Using PET-OMAD-S in UPET 0.3.1, we obtained the formation energy, lattice parameter c and volume per atom of 6 crystals of space group P6_3/mcm that contain silicon. The table shows them.

<table>
<tr><th>crystal</th><th>formation energy (eV/atom)</th><th>c (Å)</th><th>volume per atom (Å³)</th></tr>
<tr><td>Ti5Si3</td><td>-0.8356</td><td>5.076</td><td>15.04</td></tr>
<tr><td>Ti2Nb3Si3</td><td>-0.7621</td><td>5.080</td><td>15.36</td></tr>
<tr><td>Nb5Si3</td><td>-0.6566</td><td>5.213</td><td>15.99</td></tr>
<tr><td>Hf3Ti2Si3</td><td>-0.8737</td><td>5.227</td><td>16.66</td></tr>
<tr><td>Zr3Ti2Si3</td><td>-0.9087</td><td>5.268</td><td>17.09</td></tr>
<tr><td>Hf5Si3</td><td>-0.8034</td><td>5.446</td><td>18.05</td></tr>
</table>

Ranking the crystals by volume per atom gives the same ranking as by lattice parameter c. There is no exception. Hf5Si3 has the largest lattice parameter c, 5.446 Å. Ti5Si3 has the smallest lattice parameter c, 5.076 Å.